# Crystals of space group Immm that contain molybdenum compared by density and volume per atom

This entry covers 11 crystals of space group Immm that contain molybdenum. Their density and volume per atom were calculated with PBEsol, using GPAW. The mean atomic mass is given for reference. It follows from the formula alone.

| crystal | mean atomic mass (u) | density (g/cm³) | volume per atom (Å³) |
|---|---|---|---|
| Pt2Mo | 162 | 18.106 | 14.86 |
| W3Mo | 162 | 17.231 | 15.60 |
| Ta2WMo | 160 | 16.209 | 16.43 |
| TaMo3 | 117 | 12.289 | 15.84 |
| Pd2Mo | 103 | 11.758 | 14.54 |
| AlMo3 | 79 | 8.653 | 15.11 |
| Rb2MoAsP | 75 | 4.367 | 28.35 |
| Ni2Mo | 71 | 9.929 | 11.89 |
| HfMo2N3 | 69 | 10.777 | 10.59 |
| Co2MoB4 | 37 | 7.568 | 8.06 |
| MoB4 | 28 | 5.521 | 8.37 |

The largest volume per atom here is 28.35 Å³, for Rb2MoAsP. The smallest is 8.06 Å³, for Co2MoB4. In this table, the mean atomic mass tends to be higher where the volume per atom is larger. Rb2MoAsP and Pt2Mo do not fit the tendency. The volume per atom is 28.35 Å³ for Rb2MoAsP and 14.86 Å³ for Pt2Mo. The mean atomic mass is 75 u for Rb2MoAsP and 162 u for Pt2Mo, so the mean atomic mass of Rb2MoAsP is lower. Along Ni2Mo 11.89 Å³, Pd2Mo 14.54 Å³, Pt2Mo 14.86 Å³, only one element changes, each time to the next one down its group. The volume per atom grows with each step. The volume per atom hardly separates Pt2Mo (14.86 Å³) from AlMo3 (15.11 Å³). The mean atomic mass does, with 162 u against 79 u.